We report the band gap and surface energy of 9 films with (110) faces. All values were obtained from WC calculations performed with SIESTA.

\begin{tabular}{lrrrr}
\hline
crystal & crystal structure & film & band gap (eV) & surface energy (J/m²) \\
\hline
K2IBr(110) & P4/mmm & 8.9 Å & 3.57 & 0.17 \\
ZnCu2GeSe2S2(110) & Pmn2\_1 & 10.0 Å & 1.07 & 0.34 \\
GaBi(110) & zinc blende & 6.8 Å & 0.00 & 0.44 \\
CuInS2(110) & I-42d & 3.9 Å & 1.34 & 0.49 \\
YVO4(110) & I4\_1/amd & 10.1 Å & 2.71 & 0.86 \\
LaH2(110) & fluorite & 9.9 Å & 0.00 & 1.00 \\
Al3Rh(110) & P4/mmm & 8.0 Å & 0.00 & 1.72 \\
NiCu(110) & P4/mmm & 7.0 Å & 0.00 & 2.50 \\
TiMoN(110) & I4\_1md & 7.4 Å & 0.00 & 3.10 \\
\hline
\end{tabular}

A higher surface energy is, for the most part, accompanied by a smaller band gap. One departure from the trend concerns YVO4(110) and ZnCu2GeSe2S2(110): the surface energy of YVO4(110) is higher (0.86 J/m² versus 0.34 J/m²), yet its band gap (2.71 eV) is larger than that of ZnCu2GeSe2S2(110) (1.07 eV). Of all entries, TiMoN(110) shows the highest surface energy, 3.10 J/m², whereas the surface energy of K2IBr(110), 0.17 J/m², is the lowest.